Listed below are 16 point defects in crystals that contain germanium with their maximum shift of a host atom, defect formation energy and outward shift of the neighbours. All values were computed with PBE using GPAW 26.7.0.

```
crystal   crystal structure                                                       defect  max. shift of a host atom (Å)  defect formation energy (eV)  mean outward shift of neighbours (Å)
GaGeTe                    –                   Te-on-Ge antisite, sheet, cell of 24 atoms                            0.3                           1.3                                  0.30
Ge2SiN4               I-42d                          Ge-on-Si antisite, cell of 28 atoms                            0.1                           2.4                                  0.10
W4Si7Ge                Amm2                   Si vacancy (site 4 of 5), cell of 23 atoms                            0.1                           2.4                                 −0.04
Si3GeSn2               P3m1                          Si-on-Ge antisite, cell of 24 atoms                            0.0                           0.1                                 −0.04
Si7Ge                 P-43m                          Si-on-Ge antisite, cell of 32 atoms                            0.0                          −0.1                                 −0.04
SiGe3                  P3m1  Si-on-Ge antisite (next to 3 Ge and 1 Si), cell of 36 atoms                            0.0                          −0.1                                 −0.04
SiGe7                  Amm2            Si-on-Ge antisite (site 2 of 5), cell of 32 atoms                            0.0                           0.1                                 −0.04
Ru4Si3Ge                 R3   Ru vacancy (next to 1 Ge, 6 Ru and 6 Si), cell of 31 atoms                            0.2                           1.4                                 −0.06
MoGe2                  Pnma                   Ge vacancy (8-fold site), cell of 23 atoms                            0.2                           2.2                                 −0.07
SiGe                   C2/m                   Si vacancy (site 2 of 3), cell of 35 atoms                            0.5                           3.1                                 −0.14
Si11Ge                   C2                   Si vacancy (site 1 of 6), cell of 35 atoms                            0.4                           3.5                                 −0.20
Si4Ge3C                  Pm                    C vacancy (site 1 of 2), cell of 31 atoms                            1.6                          −0.2                                 −0.24
GeO2               P4_32_12                                 Ge vacancy, cell of 23 atoms                            0.6                           6.5                                 −0.37
Si9Ge5                   C2                   Ge vacancy (site 1 of 3), cell of 27 atoms                            0.6                           3.5                                 −0.38
SiGe2Sn                 R3m                                 Sn vacancy, cell of 27 atoms                            0.7                           1.8                                 −0.47
Ge7Pb                  P3m1                                 Pb vacancy, cell of 31 atoms                            0.8                           1.4                                 −0.66
```

Extremes of outward shift of the neighbours: maximum 0.30 Å (the Te-on-Ge antisite in GaGeTe), minimum −0.66 Å (the Pb vacancy in Ge7Pb). The table shows a broad inverse relation between outward shift of the neighbours and maximum shift of a host atom: a larger outward shift of the neighbours usually accompanies a smaller maximum shift of a host atom. Counter to this, the Te-on-Ge antisite in GaGeTe combines a larger outward shift of the neighbours than the Si-on-Ge antisite in Si3GeSn2 (0.30 Å against −0.04 Å) with a larger maximum shift of a host atom (0.3 Å against 0.0 Å). The defect energies given are for neutral defects, with atoms exchanged with the pure elements.